For 11 films that contain sulfur I calculated the electron affinity and minimum direct gap with LDA, using GPAW 26.7.0. The results are in the table below. I used structures that had already been relaxed with r2SCAN.

\begin{tabular}{lrrrr}
\hline
crystal & crystal structure & film & electron affinity (eV) & minimum direct gap (eV) \\
\hline
Pb2SeS(100) & P4/nmm & 8.6 Å & 3.75 & 1.124 \\
GaInS3(100) & C2/m & 8.0 Å & 5.42 & 1.536 \\
Ca2SF2(10-11) & P-3m1 & 9.0 Å & 1.49 & 1.091 \\
MgS(001) & rock salt & 10.4 Å & 3.21 & 3.111 \\
Zn2BeS3(11-20) & P3m1 & 5.5 Å & 4.07 & 2.539 \\
PbSO3(010) & P2\_1/m & 5.4 Å & 2.94 & 3.213 \\
TlS(101) & I4/mcm & 7.7 Å & 4.04 & 1.338 \\
CdHg4S5(100) & Imm2 & 8.3 Å & 5.07 & 0.824 \\
ZnS(110) & zinc blende & 7.6 Å & 3.95 & 2.317 \\
Ca3SeS2(11-20) & P-6m2 & 8.0 Å & 2.73 & 2.160 \\
CdZnS2(11-20) & P3m1 & 7.9 Å & 4.37 & 1.960 \\
\hline
\end{tabular}

Electron affinity ranges from 1.49 eV for Ca2SF2(10-11) up to 5.42 eV for GaInS3(100). Between electron affinity and minimum direct gap there is no clear pattern in this table. With almost equal electron affinities, 4.07 eV for Zn2BeS3(11-20) and 4.04 eV for TlS(101), the two still differ clearly in minimum direct gap: 2.539 eV against 1.338 eV.